## Calculated longitudinal speed of sound and elastic constant C12 of crystals of two elements

Using PET-OMAD-S as implemented in UPET 0.3.1, the longitudinal speed of sound and elastic constant C12 of 20 crystals of two elements were calculated. The results are shown below.

```
crystal,structure,longitudinal speed of sound (km/s),C12 (GPa)
CrSi2,P6_222,8.7,70.0
MoC,WC type,8.3,168.4
ReB2,P6_3/mmc,7.2,129.8
V2O3,R-3m,6.4,190.0
IrRu,P4/mmm,6.2,131.7
Ni3S2,R32,6.0,135.9
SiGe,P-6m2,5.9,49.1
AlOs,CsCl type,5.4,186.5
MgSe,rock salt,5.3,32.4
Li13Ge5,P-3m1,4.9,15.4
KO,P6_3/mmc,4.5,49.1
WSn2,P6_222,4.4,85.9
Ta3Al,Pm-3n,4.3,98.6
SnS2,Fd-3m,4.3,27.3
PtS,P4_2/mmc,4.1,67.0
SiSn2,I4_1/amd,3.9,37.5
Sn3P4,P6_3/m,3.8,35.2
LaCl3,P6_3/m,3.4,8.9
LaHg3,Cu3Au type,2.4,43.3
NaHg2,P6/mmm,2.2,33.9
```

The longitudinal speed of sound ranges from 2.2 km/s for NaHg2 to 8.7 km/s for CrSi2. In general, the longitudinal speed of sound tends to be higher where the elastic constant C12 is higher, though not in every case. Not every pair follows the pattern. For AlOs and CrSi2, the elastic constants C12 are 186.5 GPa and 70.0 GPa, so AlOs has the higher elastic constant C12, yet the longitudinal speeds of sound are 5.4 km/s and 8.7 km/s, and the longitudinal speed of sound of AlOs is the lower one. Likewise, PtS has a higher elastic constant C12 than MgSe (67.0 GPa and 32.4 GPa), and yet the longitudinal speed of sound of PtS, 4.1 km/s, is lower than that of MgSe, 5.3 km/s.